## Band gaps of crystals of four elements

Below are band gaps of 9 crystals of four elements. We calculated them with VASP at the PW91 level. Structure relaxation was done separately, with PBEsol. The mean atomic mass follows directly from each formula.

| crystal | mean atomic mass (u) | band gap (eV) |
|---|---|---|
| ScAgGe2O6 (R-3) | 39.4 | 1.891 |
| ScAl2BiO6 (P2_1/c) | 40.4 | 1.834 |
| K2TaNbO6 (Fm-3m) | 44.8 | 1.838 |
| KMnCu3S4 (P-43m) | 45.9 | 0.000 |
| ZrSi3Ge3C (Pmm2) | 50.7 | 0.000 |
| Hf2SiSnO8 (I-4m2) | 52.6 | 3.563 |
| Sr2ZrHfO6 (I4/m) | 54.1 | 3.942 |
| La4Mn3FeSi4 (Pmm2) | 74.1 | 0.000 |
| Zn2HgTe2Se (P3m1) | 110.9 | 0.000 |

The table shows no clear link between mean atomic mass and band gap. Among the entries, 5 contain oxygen. Their band gap averages 2.614 eV, while the other crystals average 0.000 eV.